### Work function and density of states near the Fermi level of sheets that contain hafnium

This table collects work function and density of states near the Fermi level for 8 sheets that contain hafnium, each calculated with PBE in CP2K. The crystal structures were relaxed beforehand with PBE+D3(BJ).

```
crystal              form  work function (eV)  DOS within 0.2 eV of the Fermi level (states/eV per atom)
HfTaTe2S2    single layer                4.64                                                        0.5
HfNbS4           2 layers                5.45                                                        0.4
HfVSe4       single layer                5.46                                                        0.4
Hf3TaSe7S    single layer                5.04                                                        0.3
HfSnSe4          2 layers                5.96                                                        0.2
ZrHfTe2Se2   single layer                4.85                                                        0.2
ZrHf2Te3Se3      2 layers                4.98                                                        0.2
HfTeS2           2 layers                4.73                                                        0.1
```

Work function does not follow density of states near the Fermi level in any clear way here. The work function is largest for HfSnSe4 and smallest for HfTaTe2S2, at 5.96 eV and 4.64 eV respectively. A mean work function of 4.80 eV holds for the 4 crystals that contain tellurium, against 5.48 eV for the rest.